For 8 crystals that contain rubidium, the table gives shear modulus, volume per atom and minimum optical phonon frequency as calculated with SevenNet-0 in SevenNet.

| crystal | structure | shear modulus (GPa) | volume per atom (Å³) | min. optical phonon at Γ (cm⁻¹) |
|---|---|---|---|---|
| Rb2Co3S4 | Fmmm | 10 | 21.199 | -57.34 |
| Rb4Ni3Pd3S8 | C2 | 6 | 24.832 | 13.63 |
| RbNa2BiI6 | Fm-3m | 7 | 53.008 | 15.92 |
| ThRbCuS3 | Cmcm | 12 | 26.722 | 29.84 |
| RbAlO2 | Pna2_1 | 31 | 16.160 | 35.05 |
| Rb3K3Ag2O2 | P-4m2 | 11 | 33.222 | 35.32 |
| Rb2CuAuO4 | Amm2 | 12 | 21.438 | 53.74 |
| RbLiTa2O6 | Pmm2 | 76 | 13.194 | 70.92 |

In most cases, the crystals with the higher minimum optical phonon frequency also have the higher shear modulus. Against this tendency, Rb3K3Ag2O2 has a higher minimum optical phonon frequency than ThRbCuS3 (35.32 cm⁻¹ against 29.84 cm⁻¹) and yet a lower shear modulus (11 GPa against 12 GPa). The 4 crystals that contain oxygen have a mean shear modulus of 32 GPa, the others one of 9 GPa. Negative entries in the table denote imaginary frequencies. Where one appears, the structure is not stable in this form.